## Calculated volume per atom and formation energy for crystals that contain strontium

For 12 crystals that contain strontium, the table reports the volume per atom and formation energy, computed at the MACE-MPA-0 level in MACE 0.3.16.

```
crystal	structure	volume per atom (Å³)	formation energy (eV/atom)
SrAl2SnO6	I-42m	10.7	-2.55
SrTi2PbO6	P4/mmm	12.4	-2.87
BaSrTiRuO6	P4mm	12.9	-2.58
SrTiSnPbO6	P4/nmm	13.1	-2.40
SrCaZrHfO6	I-4	13.8	-3.45
SrHfCO	R3m	14.8	-1.48
BaSrZrHfO6	F-43m	14.8	-3.44
Sr2InSbN4	C2/m	14.9	-0.21
Sr2CuCl2O2	I4/mmm	18.4	-2.22
SrO2	I4_1/amd	20.0	-1.37
SrMg3	Fm-3m	28.2	-0.01
Ba3SrBiSb	Pmmm	43.2	-0.82
```

The volume per atom and the formation energy broadly increase together: where the volume per atom is larger, the formation energy is usually higher. SrCaZrHfO6 and SrAl2SnO6 run against the tendency: with a volume per atom of 13.8 Å³ against 10.7 Å³, SrCaZrHfO6 has the larger volume per atom, whereas its formation energy, −3.45 eV/atom against −2.55 eV/atom, is lower.